Calculated values (PBE+U, VASP) of the formation energy, volume per atom and net spin moment per atom are listed for 14 crystals that contain magnesium. The mean atomic mass follows directly from the formula and was not calculated.

<table>
<tr><th>crystal</th><th>mean atomic mass (u)</th><th>formation energy (eV/atom)</th><th>volume per atom (Å³)</th><th>net moment per atom (μB)</th></tr>
<tr><td>LiMg6CrO8 (P4/mmm)</td><td>20.8</td><td>-2.873</td><td>9.39</td><td>0.19</td></tr>
<tr><td>Mg2VAlO5 (Cc)</td><td>22.9</td><td>-2.951</td><td>10.86</td><td>0.22</td></tr>
<tr><td>Mg3Co3B4O12 (R3)</td><td>22.0</td><td>-2.496</td><td>11.00</td><td>0.14</td></tr>
<tr><td>MgCoGe2O6 (C2/c)</td><td>32.4</td><td>-2.181</td><td>11.35</td><td>0.30</td></tr>
<tr><td>Mg3VRhO6 (R-3c)</td><td>29.3</td><td>-2.236</td><td>11.62</td><td>0.18</td></tr>
<tr><td>Mg2CoSi2O7 (P-42_1m)</td><td>23.0</td><td>-2.754</td><td>12.08</td><td>0.00</td></tr>
<tr><td>MgV3HgO8 (P6_3mc)</td><td>38.9</td><td>-2.225</td><td>12.22</td><td>0.23</td></tr>
<tr><td>K3MgNi2F9 (P4/mmm)</td><td>28.7</td><td>-2.969</td><td>13.39</td><td>0.00</td></tr>
<tr><td>EuMgF4 (Cmcm)</td><td>42.0</td><td>-3.948</td><td>14.26</td><td>1.17</td></tr>
<tr><td>CsMgCrF6 (Imma)</td><td>35.9</td><td>-3.393</td><td>15.92</td><td>0.33</td></tr>
<tr><td>Rb2MgFe3F12 (C2/m)</td><td>32.8</td><td>-2.970</td><td>16.11</td><td>0.22</td></tr>
<tr><td>Eu6Mg23B (Fm-3m)</td><td>49.4</td><td>-0.022</td><td>26.64</td><td>1.50</td></tr>
<tr><td>Eu5MgSb3 (P6_3/mcm)</td><td>127.7</td><td>-0.817</td><td>32.61</td><td>3.98</td></tr>
<tr><td>Eu4MgNi (F-43m)</td><td>115.1</td><td>-0.074</td><td>33.54</td><td>4.94</td></tr>
</table>

In most cases, the crystal with the larger net spin moment per atom also has the higher mean atomic mass. An exception: the net spin moment per atom of LiMg6CrO8 is larger than that of K3MgNi2F9 (0.19 μB against 0.00 μB), but its mean atomic mass is lower (20.8 u against 28.7 u). A further counterexample is Mg2VAlO5 compared with Mg3VRhO6. Its net spin moment per atom is larger (0.22 μB against 0.18 μB), and its mean atomic mass is nevertheless lower (22.9 u against 29.3 u). Average net spin moment per atom of the 4 crystals that contain europium: 2.90 μB. Of the others: 0.18 μB.